**Calculated density and elastic constant C11 for crystals that contain bismuth**

The table below lists the density and elastic constant C11 of 6 crystals that contain bismuth, calculated with optB88-vdW in SIESTA.

```
crystal            structure  density (g/cm³)  C11 (GPa)
Cs2AgBiBr6             Fm-3m              4.8       45.4
LiMgBi                P4/nmm              5.6       63.7
NaBi                  P4/mmm              6.6       70.4
Al3BiSb2               I-4m2              4.7       86.3
ScBi               rock salt              7.7      140.6
GaBiO3      cubic perovskite              9.0      289.9
```

The elastic constant C11 is highest for GaBiO3, where it reaches 289.9 GPa, and lowest for Cs2AgBiBr6, where it comes to 45.4 GPa. On the whole, crystals with a higher density also tend to have a higher elastic constant C11, although the trend is not without exceptions. Looking closely, LiMgBi and Al3BiSb2 do not fit the pattern. The density is 5.6 g/cm³ for LiMgBi and 4.7 g/cm³ for Al3BiSb2, while the elastic constant C11 is 63.7 GPa for LiMgBi and 86.3 GPa for Al3BiSb2, so the elastic constant C11 of LiMgBi is lower.